This table holds band gap and mean nearest-neighbour distance for 7 crystals that contain germanium. The values come from PBEsol calculations run in ABINIT 10.8.3.

| crystal | band gap (eV) | mean nearest-neighbour distance (Å) |
|---|---|---|
| ZnGeN2 (P2_1/c) | 1.64 | 1.890 |
| CdGeO3 (R-3) | 1.55 | 1.958 |
| ZrHfGeSnO8 (Pm) | 2.05 | 1.996 |
| PbGeO3 (cubic perovskite) | 0.00 | 2.080 |
| Si5Ge3 (P-43m) | 0.38 | 2.374 |
| Ta3SiGe4 (P-43m) | 0.00 | 2.445 |
| GeSnTe2 (Cm) | 0.21 | 2.919 |

The largest mean nearest-neighbour distance in the table belongs to GeSnTe2, at 2.919 Å. At the other end is ZnGeN2, with 1.890 Å. Crystals with a larger band gap mostly have a smaller mean nearest-neighbour distance. The tendency does not hold for GeSnTe2 and PbGeO3. The band gap of GeSnTe2 is larger, at 0.21 eV against 0.00 eV, but its mean nearest-neighbour distance is larger: 2.919 Å against 2.080 Å.